The Young's modulus, mean nearest-neighbour distance, bulk modulus and density of 6 crystals that contain tellurium are given in the table. All of them were obtained from calculations with PBE in CP2K 2026.2.

```
crystal   structure  Young's modulus (GPa)  mean nearest-neighbour distance (Å)  bulk modulus (GPa)  density (g/cm³)
IrTe2          Pnnm                   99.0                                2.713                 103             9.78
YTe       rock salt                   58.7                                3.087                  63             6.11
ScCuTe2        R-3m                   45.4                                2.896                  58             6.09
In2TeSe      P4/mmm                   52.8                                3.060                  45             6.29
Sr4Te3Se      Pm-3m                   58.1                                3.311                  36             4.64
ZnSnTeSe        R3m                   46.2                                2.744                  33             5.52
```

IrTe2 has the highest density in the table, at 9.78 g/cm³. The lowest density belongs to Sr4Te3Se, at 4.64 g/cm³. As a rough guide, the crystals whose density is higher are mostly also the ones whose bulk modulus is higher. The tendency does not hold for In2TeSe and YTe. Although In2TeSe has a higher density (6.29 g/cm³ against 6.11 g/cm³), its bulk modulus (45 GPa) is lower than that of YTe (63 GPa). If you separate out the 3 crystals that contain selenium, their mean density is 5.48 g/cm³, compared with 7.33 g/cm³ for the rest.